# Data on volume per atom, band gap and effective electron mass for crystals that contain oxygen

For 7 crystals that contain oxygen, the volume per atom, band gap and effective electron mass were calculated with PBE using VASP 6.6.1 and are given below.

| crystal | structure | volume per atom (Å³) | band gap (eV) | electron mass (mₑ) |
|---|---|---|---|---|
| TiGeO4 | Pmmm | 10.26 | 1.30 | 0.5 |
| Hf2Ti3O10 | R-3m | 10.02 | 1.49 | 1.7 |
| Zr2HfGe2O10 | R-3m | 10.46 | 1.71 | 0.7 |
| MgZnO2 | Pmmn | 9.90 | 1.88 | 0.3 |
| MgZnO2 | Cmmm | 12.83 | 1.99 | 0.3 |
| CaZrHfPbO6 | F-43m | 14.25 | 3.04 | 0.4 |
| LuScAlInO6 | R3 | 12.86 | 3.67 | 0.4 |

Crystals with a larger band gap tend to have a larger volume per atom as well. The trend does not hold for MgZnO2 (Pmmn) and TiGeO4. Although the band gap of MgZnO2 (Pmmn) is larger (1.88 eV versus 1.30 eV), its volume per atom, 9.90 Å³, is smaller than that of TiGeO4, 10.26 Å³. The band gap spans from 1.30 eV for TiGeO4 to 3.67 eV for LuScAlInO6.

Measured band gaps are typically larger than those obtained with PBE. Calculated densities are expected to be slightly low, since PBE typically overestimates volumes a little.